## Table of distance to the site's neighbours, density of states near the Fermi level and change in volume per atom for point defects in crystals that contain molybdenum

Below are distance to the site's neighbours, density of states near the Fermi level and change in volume per atom of 10 point defects in crystals that contain molybdenum. We calculated them with the unnamed plane-wave code at the HISS level.

```
crystal,crystal structure,defect,mean distance to neighbours (Å),DOS within 0.4 eV of the Fermi level (states/eV per atom),change in volume (%)
Mo3Ge,Pm-3n,4.17% W,2.84,0.373,0.131
Mo,bcc,6.25% Sr,2.81,0.477,3.292
Al5Mo,R-3c,"As-doped, cell of 48 atoms",2.79,0.221,0.272
Mo3Sn,Pm-3n,"Ga-doped, cell of 32 atoms",2.76,0.425,-1.083
Ir3Mo,P6_3/mmc,"Pt-doped, cell of 24 atoms",2.72,0.463,0.328
MoP,WC type,"Lu-doped, cell of 36 atoms",2.55,0.300,2.111
MoSi2,I4/mmm,"V-doped, cell of 27 atoms",2.55,0.148,-0.720
MoP2,Cmc2_1,"Sb-doped, cell of 36 atoms",2.37,0.108,1.923
TaMoN,P4/nmm,"Nb-doped, cell of 24 atoms",2.22,0.202,0.025
Mo2C,P-31m,"N-doped, cell of 27 atoms",2.08,0.485,-0.231
```

The largest distance to the site's neighbours in the table belongs to Mo3Ge with 4.17% W, at 2.84 Å. The smallest belongs to N-doped Mo2C, at 2.08 Å. The distance to the site's neighbours does not follow the change in volume per atom in any obvious way.